For 13 scandium-doped crystals, I computed the distance to the site's neighbours, gap between filled and empty levels and change in volume per atom with VASP at the PBE level, and the results are collected in the following table.

```
crystal    crystal structure                                                             defect  mean distance to neighbours (Å)  gap between filled and empty levels (eV)  change in volume (%)
Zr3HfO8                 Pmm2                                         Sc-doped, cell of 24 atoms                            2.104                                      0.00                   0.0
HfZn2O4               spinel                                         Sc-doped, cell of 28 atoms                            2.011                                      0.00                  -0.4
AlInO3                   R32                                         Sc-doped, cell of 40 atoms                            2.144                                      2.57                  -0.7
GaAl3N4               Pmc2_1                                         Sc-doped, cell of 32 atoms                            2.060                                      3.33                   2.1
Ba2ZrTiO6              Fm-3m                                         Sc-doped, cell of 40 atoms                            2.103                                      0.00                   1.9
GaAlN2                  P3m1                                         Sc-doped, cell of 48 atoms                            2.056                                      2.50                   1.4
Al2O3                   R-3c                                         Sc-doped, cell of 40 atoms                            2.076                                      5.58                   2.3
Y3SiBrN4               P-43m                                         Sc-doped, cell of 36 atoms                            2.417                                      1.81                  -1.2
GaInN2                  P3m1                                         Sc-doped, cell of 36 atoms                            2.084                                      0.55                  -0.6
CaF2                  I4/mmm  Sc-doped, +1% biaxial strain in the (001) plane, cell of 24 atoms                            2.352                                      0.06                  -1.0
LaYO3                  P-3m1                                         Sc-doped, cell of 30 atoms                            2.511                                      3.81                  -1.3
Li2HfWO6                  R3                                         Sc-doped, cell of 40 atoms                            2.116                                      0.00                   0.3
Al3In2N5                R-3m                                         Sc-doped, cell of 40 atoms                            2.260                                      2.16                  -0.7
```

Crystals with a larger distance to the site's neighbours mostly have a smaller change in volume per atom. The tendency does not hold for Sc-doped Ba2ZrTiO6 and Sc-doped HfZn2O4. The distance to the site's neighbours is 2.103 Å for Sc-doped Ba2ZrTiO6 and 2.011 Å for Sc-doped HfZn2O4, so it is larger for Sc-doped Ba2ZrTiO6, whereas the change in volume per atom of Sc-doped Ba2ZrTiO6 (1.9 %) is larger than that of Sc-doped HfZn2O4 (-0.4 %).